## Comparing distance to the site's neighbours, change in volume per atom and maximum gap near the Fermi level across point defects in crystals that contain nitrogen

The table gives calculated values for 15 point defects in crystals that contain nitrogen. It shows the distance to the site's neighbours, change in volume per atom and maximum gap near the Fermi level. We used r2SCAN in VASP for all of them.

| crystal | crystal structure | defect | mean distance to neighbours (Å) | change in volume (%) | max. gap near the Fermi level (eV) |
|---|---|---|---|---|---|
| InAlN2 | P3m1 | 6.25% S | 2.449 | 3.66 | 0.858 |
| Al5GaN6 | R3 | 16.7% C | 1.983 | 3.09 | 2.508 |
| Si5GeN8 | Cc | Al-doped, cell of 28 atoms | 1.829 | 1.71 | 4.843 |
| Ge3Sn3N8 | P-6 | O-doped, cell of 28 atoms | 2.012 | 1.33 | 0.714 |
| Sc2InN3 | Immm | 25% Zr | 2.263 | 1.20 | 1.395 |
| Ge2SnN4 | Cc | 12.5% Fe | 1.961 | 0.96 | 0.923 |
| Sc4Ga2InN7 | I4mm | 7.14% O | 2.318 | 0.49 | 0.948 |
| PtN2 | Pa-3 | Ir-doped, cell of 24 atoms | 2.069 | 0.28 | 1.109 |
| ScN | P6_3/mmc | O-doped, cell of 32 atoms | 2.223 | -0.30 | 0.999 |
| InN | wurtzite | Ru-doped, cell of 48 atoms | 1.970 | -0.37 | 0.332 |
| Y3Sc4N7 | C2/m | 7.14% O | 2.380 | -0.53 | 0.590 |
| Sc5InN6 | P2/m | Mg-doped, cell of 24 atoms | 2.289 | -0.59 | 1.300 |
| Ba3SrH6Se12N2 | P-6 | S-doped, cell of 24 atoms | 1.647 | -0.72 | 0.843 |
| ScAlN2 | R-3m | Si-doped, cell of 32 atoms | 2.002 | -0.95 | 0.829 |
| Ca2AuN | Cmcm | 12.5% Ti | 1.865 | -3.11 | 0.296 |

There is no clear trend between change in volume per atom and distance to the site's neighbours in this set of crystals. In the table, the distance to the site's neighbours ranges from 1.647 Å for S-doped Ba3SrH6Se12N2 to 2.449 Å for InAlN2 with 6.25% S. So InAlN2 with 6.25% S has the largest distance to the site's neighbours and S-doped Ba3SrH6Se12N2 the smallest distance to the site's neighbours. Taking only the 6 crystals that contain scandium, the mean distance to the site's neighbours is 2.246 Å. Taking all the others, it is 1.976 Å.